### Table of densities of states near the Fermi level for crystals that contain copper

Here we collect calculated densities of states near the Fermi level for 12 crystals that contain copper. The calculations used r2SCAN+rVV10 and were run in VASP 6.6.1. Before these calculations, the structures were relaxed with a different method, PBE. Unlike the other columns, the mean atomic mass follows from the chemical formula and needs no calculation.

```
crystal      structure  DOS within 0.2 eV of the Fermi level (states/eV per atom)  mean atomic mass (u)
LiCuH2          P4/mmm                                                       0.05                  18.1
Li4MnCuO4         P2/m                                                       0.27                  21.0
LaCu2Ge2        I4/mmm                                                       0.28                  82.3
Rb4CuBiBr3       P-6m2                                                       0.29                  94.9
RbMnCuN2         P-4m2                                                       0.33                  46.4
Cu3Pt       Cu3Au type                                                       0.41                  96.4
AlNiCuAu         F-43m                                                       0.42                  86.5
AlNiCuPt         F-43m                                                       0.49                  86.1
Ni3Cu3Sn2         Pmm2                                                       0.51                  75.5
GaNiCuPd         F-43m                                                       0.53                  74.6
Cu3TeC            Pmmm                                                       0.67                  66.0
CoCuP            P-62m                                                       0.68                  51.2
```

In this table there is no clear relation between the density of states near the Fermi level and the mean atomic mass. The density of states near the Fermi level ranges from 0.05 states/eV per atom for LiCuH2 to 0.68 states/eV per atom for CoCuP.